This exercise uses calculated data for 17 point defects in crystals that contain zinc. The table gives maximum gap near the Fermi level and change in volume per atom, obtained with PBE in VASP 6.6.1.

\begin{tabular}{lrrrr}
\hline
crystal & crystal structure & defect & max. gap near the Fermi level (eV) & change in volume (\%) \\
\hline
Zn2Cd4Te3Se3 & Cm & 8.33\% Al & 0.4 & -0.273 \\
MgZnSn2O6 & R3 & Ga-doped, cell of 40 atoms & 1.6 & 0.471 \\
ZnGa2O4 & spinel & N-doped, cell of 28 atoms & 1.6 & 0.386 \\
Zn3Se2S & P6\_3mc & 8.33\% I & 1.1 & 3.289 \\
ZnGa2Se4 & I-4 & Al-doped, +3\% biaxial strain in the (001) plane, cell of 35 atoms & 1.2 & 0.641 \\
ZnAl4CdO8 & F-43m & 12.5\% Ge & 2.1 & 2.673 \\
ZnIn4CdO8 & F-43m & Cl-doped, cell of 28 atoms & 0.8 & 4.384 \\
ZnTe & zinc blende & Hg-doped, cell of 32 atoms & 0.9 & 1.409 \\
MgZn3O4 & P-4m2 & Ga-doped, cell of 32 atoms & 1.1 & 0.635 \\
ZnBeO2 & Pmn2\_1 & 25\% Ga, −2\% biaxial strain in the (001) plane & 1.9 & 1.419 \\
Na2ZnSe2 & Ibam & 12.5\% N & 1.0 & -4.301 \\
ZnIn2Te4 & I-4 & Sn-doped, −1.6\% biaxial strain in the (001) plane, cell of 35 atoms & 0.5 & 0.343 \\
Li2ZnCdP2 & R3m & 25\% Bi & 0.3 & 4.386 \\
ZnSnO3 & R3c & Ta-doped, cell of 40 atoms & 1.2 & 0.930 \\
ZnS & P6\_3mc & Al-doped, cell of 32 atoms & 1.9 & 1.435 \\
MgZn2O3 & Imm2 & Ga-doped, cell of 30 atoms & 1.3 & 0.810 \\
Mg3ZnO4 & Pm-3m & 6.25\% N & 1.8 & 0.156 \\
\hline
\end{tabular}

- Look at the column for the maximum gap near the Fermi level. Its largest entry, 2.1 eV, is that of ZnAl4CdO8 with 12.5% Ge. Its smallest entry, 0.3 eV, is that of Li2ZnCdP2 with 25% Bi.
- Plotting the maximum gap near the Fermi level against the change in volume per atom would give a scattered picture. In this table the two show no clear connection.
- We now average the maximum gap near the Fermi level over two groups. For the 3 crystals that contain tellurium, the mean is 0.6 eV. For all others it is 1.4 eV.